### Crystals that contain boron: longitudinal speed of sound, Poisson's ratio, Debye temperature and bulk modulus

Listed below are 11 crystals that contain boron with their longitudinal speed of sound, Poisson's ratio, Debye temperature and bulk modulus, each worked out in UPET with PET-OMat-S.

```
crystal    structure  longitudinal speed of sound (km/s)  Poisson's ratio  elastic Debye temperature (K)  bulk modulus (GPa)
InB3N4         P-43m                                 8.9            0.297                         794.01               254.0
GaBN2           P3m1                                 8.7            0.278                         773.61               227.8
RuB2            Fddd                                 8.4            0.245                         772.51               290.6
Mg3BN3        P4/mmm                                 8.2            0.287                         664.02               110.7
MnFe2CoB2         Cm                                 6.7            0.221                         639.34               181.1
LaVBN         P4/nmm                                 6.1            0.272                         464.05               134.4
WMoB            P3m1                                 5.9            0.295                         447.03               260.9
FePtB2        Pmc2_1                                 4.9            0.367                         358.67               209.4
Pt2B            Pnnm                                 4.2            0.394                         250.32               225.7
In2BSb2As      I-4m2                                 3.9            0.302                         230.42                53.8
La3InB         Pm-3m                                 3.3            0.321                         183.43                42.9
```

There are no exceptions in this table: the ranking by Debye temperature and the ranking by longitudinal speed of sound are identical.